Below are the elastic constant C11, density, elastic constant C12 and minimum optical phonon frequency of 10 crystals that contain scandium. All values were calculated at the PET-OMat-S level with UPET.

| crystal | structure | C11 (GPa) | density (g/cm³) | C12 (GPa) | min. optical phonon at Γ (cm⁻¹) |
|---|---|---|---|---|---|
| ScVB2O6 | R-3 | 332 | 3.598 | 136 | 208.2 |
| ScTiO3 | cubic perovskite | 351 | 4.099 | 112 | -210.5 |
| BaSc2Zr | P-6m2 | 69 | 4.509 | 34 | 23.0 |
| Sc2NiSe4 | spinel | 71 | 4.740 | 52 | 62.5 |
| ScTlAg2S4 | I-4 | 58 | 4.846 | 48 | 27.0 |
| ScTi2BiO6 | R3 | 267 | 6.187 | 151 | 70.6 |
| LaScBi2O6 | R3 | 128 | 7.277 | 92 | 76.6 |
| Sc2InBi3 | P-6m2 | 49 | 7.647 | 38 | 46.5 |
| Li2ScVRh4 | R-3m | 208 | 7.806 | 104 | 98.3 |
| ScTaC2 | P6_3/mmc | 404 | 8.771 | 110 | 92.7 |

The elastic constant C12 ranges from 34 GPa for BaSc2Zr to 151 GPa for ScTi2BiO6. Crystals with a higher elastic constant C11 tend to have a higher elastic constant C12 as well, although the trend is not strict. One departure from the trend: ScTaC2 has a higher elastic constant C11 than ScTi2BiO6 (404 GPa versus 267 GPa), while its elastic constant C12 is lower (110 GPa versus 151 GPa). A mean elastic constant C12 of 123 GPa is found for the 4 crystals that contain oxygen, compared with 64 GPa for the remainder.

Any negative entry among the phonon frequencies represents an imaginary mode. Its presence means that this form of the structure is not stable.